**Calculated band gaps across crystals that contain chlorine**

The table below collects the calculated band gaps of 9 crystals that contain chlorine, obtained with LDA in GPAW with local orbitals. The crystal structures had been relaxed with rev-vdW-DF2 before these calculations. Unlike the other columns, the mean atomic mass comes from the formula, not from the calculations.

```
crystal,structure,band gap (eV),mean atomic mass (u)
ZnPbNCl,P3m1,1.219,80.51
HfCl3,R-3,0.000,71.21
HfCl3,P-31m,0.000,71.21
CoIrCl6,C2,0.698,57.98
Ga2NCl,P-6m2,0.198,47.23
FeCl2,CdI2 type,0.000,42.25
CoCl3,P6_3/mcm,0.679,41.32
TiCl3,R-3,0.000,38.55
IClF6,Cm,1.296,34.54
```

Within this set, knowing the band gap gives no clear indication of the mean atomic mass.